**Table of distance to the site's neighbours and change in volume per atom for point defects in crystals that contain silicon**

The data set covers 11 point defects in crystals that contain silicon. Their distance to the site's neighbours and change in volume per atom are computed values, from MACE-MPA-0 calculations run in MACE 0.3.16.

\begin{tabular}{lrrrr}
\hline
crystal & crystal structure & defect & mean distance to neighbours (Å) & change in volume (\%) \\
\hline
MgZnSi2O6 & R3 & 7.14\% Ga & 1.983 & 1.2 \\
TiSi2 & Fddd & 12.5\% V & 2.626 & -1.3 \\
Co3Pt5Si7Ge & Pm & 7.14\% Al & 2.604 & 0.5 \\
YSi2 & I4\_1/amd & Al-doped, cell of 30 atoms & 2.368 & 0.7 \\
CaMgSi2Ge2 & R3m & Sn-doped, cell of 24 atoms & 2.666 & 2.0 \\
CaSi & Cmcm & 25\% Ga & 2.546 & 3.1 \\
Si3Ge7 & R3m & B-doped, cell of 30 atoms & 2.158 & -2.7 \\
Si3Ge & Cm & P-doped, cell of 24 atoms & 2.369 & -1.6 \\
Si3GeO8 & Immm & Al-doped, cell of 36 atoms & 1.889 & 0.6 \\
Si3N4 & I-43d & 12.5\% C & 1.796 & 2.2 \\
ZrTi2NbSi8 & Cm & Ge-doped, cell of 48 atoms & 2.574 & 0.3 \\
\hline
\end{tabular}

There is no discernible trend connecting distance to the site's neighbours with change in volume per atom in this set. The values of change in volume per atom span from -2.7 % (B-doped Si3Ge7) up to 3.1 % (CaSi with 25% Ga).